Results for crystals that contain selenium: minimum direct gaps

Calculations with PW91, carried out in SIESTA 5.4.2, provided the minimum direct gaps of the 8 crystals that contain selenium given in the table. The structures used here were obtained from a previous relaxation with PBEsol. The mean atomic mass is given for reference and is derived from the chemical formula alone. It should be kept in mind that these calculations give no indication of whether all of the crystals can be prepared. Some of them exist only on paper.

| crystal | minimum direct gap (eV) | mean atomic mass (u) |
|---|---|---|
| CsRbSe (P4/nmm) | 2.0 | 99 |
| Cd5SeS4 (R3m) | 0.9 | 77 |
| PtSn3SeS7 (R3m) | 0.8 | 71 |
| Pb5TeSeS3 (R3m) | 0.4 | 134 |
| Pb5TeSe2S2 (R-3m) | 0.4 | 139 |
| Pb5Se4S (I4/mmm) | 0.3 | 138 |
| GaTlTeSe (Fmmm) | 0.3 | 120 |
| Cd4Hg4Te7Se (P3m1) | 0.2 | 139 |

The minimum direct gaps and mean atomic masses in the table are broadly anticorrelated: crystals with a larger minimum direct gap mostly show a lower mean atomic mass. An exception to this trend is CsRbSe: its minimum direct gap is larger than that of PtSn3SeS7 (2.0 eV vs 0.8 eV), yet its mean atomic mass is higher (99 u vs 71 u). Among the crystals in the table, 4 contain tellurium. Their mean minimum direct gap is 0.3 eV, while that of the others is 1.0 eV. Of the crystals listed, CsRbSe has the largest minimum direct gap (2.0 eV) and Cd4Hg4Te7Se the smallest minimum direct gap (0.2 eV).